**Computed work function and density of states near the Fermi level for films with (100) faces**

The work function and density of states near the Fermi level of 12 films with (100) faces are given below. Each value is a calculated result. The calculations used SCAN in GPAW. The geometry of each crystal was first relaxed with PBEsol.

```
crystal          crystal structure                     film  work function (eV)  DOS within 0.2 eV of the Fermi level (states/eV per atom)
Ti3VSi2(100)                     –   10 Å, V at the surface                 4.0                                                       0.95
HfNi4W(100)                      –   8 Å, Ni at the surface                 5.0                                                       0.80
HfNi2Pt2W(100)                   –   8 Å, Pt at the surface                 5.2                                                       0.75
TiGaSb(100)                   Fdd2                    6.6 Å                 4.2                                                       0.72
HfCo2Si2(100)               I4/mmm                    3.7 Å                 4.7                                                       0.71
BaSi(100)                     Cmcm                    9.9 Å                 2.8                                                       0.69
WMoSi2As2(100)                   –   8 Å, As at the surface                 4.9                                                       0.68
Ti2SiGe(100)                  C2/m                    8.7 Å                 3.7                                                       0.65
TaMoSi2Ge2(100)                  –   8 Å, Ge at the surface                 4.3                                                       0.56
Si5C(100)                     Imm2                    5.3 Å                 5.2                                                       0.51
TiSi(100)                        –  10 Å, Si at the surface                 2.9                                                       0.50
Si2GeC(100)                  P-4m2                   12.2 Å                 4.4                                                       0.13
```

Ti3VSi2(100) has the highest density of states near the Fermi level in the table, at 0.95 states/eV per atom. Si2GeC(100) has the lowest, at 0.13 states/eV per atom. There is no clear trend of the density of states near the Fermi level with the work function in this table. 3 crystals contain germanium. Their mean density of states near the Fermi level is 0.45 states/eV per atom. The mean for the others is 0.70 states/eV per atom.